## Computed density, Drude plasma energy and product of resistivity and mean free path for a set of crystals that contain antimony

We begin with a table of 7 crystals that contain antimony and their density, Drude plasma energy and product of resistivity and mean free path. The values come from calculations with PBEsol, carried out in the unnamed plane-wave code.

\begin{tabular}{lrrrr}
\hline
crystal & structure & density (g/cm³) & Drude plasma energy (eV) & resistivity × mean free path (×10⁻¹⁶ Ω m²) \\
\hline
LiZnSb & P4/nmm & 5.346 & 1.6 & 101.1 \\
PdSb & NiAs type & 9.396 & 6.8 & 10.2 \\
InAu2Sb & P-6m2 & 11.688 & 6.4 & 12.6 \\
MgNiSb & half-Heusler & 6.266 & 5.9 & 10.3 \\
VSb2 & I4/mcm & 8.361 & 3.2 & 15.0 \\
SnSb & rock salt & 7.081 & 8.9 & 8.9 \\
ScSb & rock salt & 5.663 & 3.1 & 36.7 \\
\hline
\end{tabular}

Among the crystals in the table, InAu2Sb has the highest density (11.688 g/cm³), and LiZnSb has the lowest density (5.346 g/cm³). If we compare the density with the Drude plasma energy, we see a general tendency for a higher density to come with a higher Drude plasma energy. The tendency is not without exceptions. Compare InAu2Sb with SnSb: the density of InAu2Sb, 11.688 g/cm³, is higher than the 7.081 g/cm³ of SnSb, and yet the Drude plasma energy of InAu2Sb, 6.4 eV, is lower than that of SnSb, 8.9 eV.